For 11 crystals of three elements, the volume per atom and effective electron mass listed in the table are results of calculations carried out with VASP at the r2SCAN level.

```
crystal	structure	volume per atom (Å³)	electron mass (mₑ)
Si4Se7S	C2	25.92	0.51
LiAuCl2	R-3m	19.20	0.39
Cs3AuSe	P6_3/mmc	55.37	0.59
GaCuS2	I-42d	18.59	0.17
HfSi2C3	I-4m2	12.10	0.29
NaCuO	I4/mmm	14.87	0.65
HfSnO4	P4/nbm	11.07	0.43
CsSnBr3	Pnma	37.39	0.64
Y3In4N7	C2/m	13.52	0.18
Hf2TiO6	P-3m1	10.18	2.24
Ga3AsP2	Cm	21.05	0.18
```

The largest effective electron mass in the set belongs to Hf2TiO6 (2.24 mₑ), and the smallest to GaCuS2 (0.17 mₑ). Knowing the effective electron mass of a crystal in this set says little about its volume per atom, since the two vary without any evident pattern. Although the effective electron masses of NaCuO (0.65 mₑ) and CsSnBr3 (0.64 mₑ) are almost equal, their volumes per atom differ markedly, at 14.87 Å³ and 37.39 Å³.